**Crystals of space group I4/mmm: elastic constant C11, volume per atom, entropy at 298 K and linear thermal expansion coefficient at 300 K**

Each row of the table is one of 13 crystals of space group I4/mmm, and the columns give the elastic constant C11, volume per atom, entropy at 298 K and linear thermal expansion coefficient at 300 K. These numbers were not measured but calculated, with PBEsol in VASP 6.6.1.

```
crystal,C11 (GPa),volume per atom (Å³),entropy at 298 K (J/(K·mol of atoms)),linear thermal expansion at 300 K (×10⁻⁶/K)
BaMg2Si2,107.6,23.217,30.7,14.5
LuAg2,115.8,19.531,44.1,14.2
CaCu2Si2,188.4,15.792,28.4,12.8
YNi2P2,289.1,13.642,26.5,11.3
TiAl3,201.8,15.571,22.4,10.5
ZrPd2Si2,221.5,15.556,30.0,9.3
CaRu2Ge2,188.2,17.743,31.5,8.6
LaFe2P2,303.2,15.284,25.4,7.8
HfCo2Si2,327.4,12.958,24.4,7.6
Al2Os,349.7,13.781,23.0,7.2
LuOs2Si2,298.8,16.110,30.3,6.2
ZrTa2C3,575.9,11.478,20.1,5.9
HfTi2C3,498.6,10.763,15.4,5.7
```

Among these crystals, the linear thermal expansion coefficient at 300 K is largest for BaMg2Si2, where it reaches 14.5 ×10⁻⁶/K. It is smallest for HfTi2C3, at 5.7 ×10⁻⁶/K. As a rule, crystals with a larger linear thermal expansion coefficient at 300 K have a lower elastic constant C11, though the rule does not hold in every case. One exception is given by YNi2P2 and CaRu2Ge2, with values of linear thermal expansion coefficient at 300 K of 11.3 ×10⁻⁶/K and 8.6 ×10⁻⁶/K and values of elastic constant C11 of 289.1 GPa and 188.2 GPa. Here the crystal with the larger linear thermal expansion coefficient at 300 K, YNi2P2, has the higher elastic constant C11.